The table lists the volume per atom and density of 16 crystals of space group Imm2 that contain platinum, calculated with MACE-MPA-0 in MACE. The mean atomic mass is derived from the composition and does not depend on the calculations.

```
crystal	mean atomic mass (u)	volume per atom (Å³)	density (g/cm³)
Cu3Pt	96.43	13.05	12.3
FeNiPt	103.21	13.08	13.1
Al2CoPt	76.99	13.16	9.7
La2AlPtSi2	92.68	22.84	6.7
PdPt	150.75	15.47	16.2
PtWSe2S2	100.16	21.87	7.6
Al2CoPt2	100.61	14.05	11.9
Ni3Pt	92.79	12.30	12.5
MgHfFe2Pt2	117.44	15.67	12.4
CoPt	127.01	13.55	15.6
CoNiPt	104.24	12.73	13.6
FePt	125.46	14.12	14.8
PtRu3	124.57	14.16	14.6
PtGe3Se2S2	79.38	20.55	6.4
Pt7Si4	134.35	14.99	14.9
Co3PtRuSi10	50.25	14.03	5.9
```

The largest volume per atom belongs to La2AlPtSi2 (22.84 Å³). The smallest belongs to Ni3Pt (12.30 Å³). The volume per atom does not follow the density in any clear way here. Dividing the mean atomic mass (in u) by the volume per atom (in Å³) and multiplying by 1.6605 yields the density in g/cm³. Crystals that contain nickel, 3 in this table, reach a mean volume per atom of 12.70 Å³. The remaining crystals have a mean of 15.96 Å³.